Computed maximum shift of a host atom, gap between filled and empty levels and outward shift of the neighbours for a set of lead vacancies in crystals that contain oxygen

Below are 7 lead vacancies in crystals that contain oxygen with their maximum shift of a host atom, gap between filled and empty levels and outward shift of the neighbours. All values were calculated with PBE using VASP 6.6.1.

| crystal | crystal structure | defect | max. shift of a host atom (Å) | gap between filled and empty levels (eV) | mean outward shift of neighbours (Å) |
|---|---|---|---|---|---|
| TiPbSO2 | P4mm | Pb vacancy, cell of 29 atoms | 0.2 | 0.0 | 0.16 |
| Ca2PbO4 | Pbam | Pb vacancy, cell of 27 atoms | 0.3 | 0.0 | 0.27 |
| PbTiO3 | P4mm | Pb vacancy, +0.5% biaxial strain in the (001) plane, cell of 29 atoms | 0.2 | 0.0 | 0.10 |
| Ti2SnPb3O9 | Cmm2 | Pb vacancy (site 1 of 2), cell of 29 atoms | 0.6 | 0.3 | 0.22 |
| HfTiPb2O6 | P4mm | Pb vacancy, cell of 29 atoms | 0.6 | 0.5 | 0.22 |
| ZrTiPb2O6 | P4mm | Pb vacancy, cell of 29 atoms | 0.7 | 0.6 | 0.30 |
| ZrTi2Pb3O9 | Pmm2 | Pb vacancy (site 2 of 2), cell of 29 atoms | 0.6 | 1.0 | 0.17 |

Outward shift of the neighbours and maximum shift of a host atom tend to rise together in this table. An exception: the Pb vacancy in Ca2PbO4, with outward shift of the neighbours 0.27 Å, has a maximum shift of a host atom of 0.3 Å, while the Pb vacancy in ZrTi2Pb3O9, with outward shift of the neighbours 0.17 Å, has 0.6 Å. So the Pb vacancy in Ca2PbO4 has the larger outward shift of the neighbours, but its maximum shift of a host atom is smaller. Outward shift of the neighbours ranges from 0.10 Å for the Pb vacancy in PbTiO3 to 0.30 Å for the Pb vacancy in ZrTiPb2O6.